The table holds calculated change in volume per atom, distance to the site's neighbours and substitution energy for 9 point defects in crystals that contain silicon. The method was SevenNet-0, and the program was SevenNet 0.13.0.

| crystal | crystal structure | defect | change in volume (%) | mean distance to neighbours (Å) | substitution energy (eV) |
|---|---|---|---|---|---|
| ZrHfSi2O8 | I-4 | F-doped, cell of 24 atoms | 1.4 | 1.73 | 0.74 |
| Si3Ge3N8 | Cc | C-doped, cell of 28 atoms | 1.2 | 1.82 | 2.91 |
| Si5Ge | I-4m2 | B-doped, cell of 30 atoms | -2.4 | 2.16 | 0.76 |
| NiSi2 | fluorite | Cr-doped, cell of 48 atoms | 0.3 | 2.37 | 0.67 |
| Si2Ge | P-3m1 | Ga-doped, −1.2% biaxial strain in the (0001) plane, cell of 54 atoms | 0.2 | 2.42 | 0.14 |
| Si3Sn | P3m1 | Ga-doped, cell of 36 atoms | -1.1 | 2.43 | -0.38 |
| SiGe | R3m | Ga-doped, +0.5% biaxial strain in the (0001) plane, cell of 32 atoms | 0.3 | 2.43 | 0.15 |
| Si7Ge | Cm | As-doped, cell of 32 atoms | -0.2 | 2.44 | -0.21 |
| WSi2 | I4/mmm | Er-doped, cell of 27 atoms | 3.6 | 2.78 | 0.14 |

As a rule, the substitution energy is lower in the crystals whose distance to the site's neighbours is larger. The rule is not strict. The trend fails for Er-doped WSi2 and Ga-doped Si3Sn. Their distance to the site's neighbours values are 2.78 Å and 2.43 Å. Their substitution energy values are 0.14 eV and -0.38 eV. The substitution energy of Er-doped WSi2 is higher, although its distance to the site's neighbours is larger. Of all the crystals, Er-doped WSi2 has the largest distance to the site's neighbours. It is 2.78 Å. At the other end stands F-doped ZrHfSi2O8, with 1.73 Å. We treat neutral defects only. Atoms are exchanged with the pure elements, and the energies are given on that basis.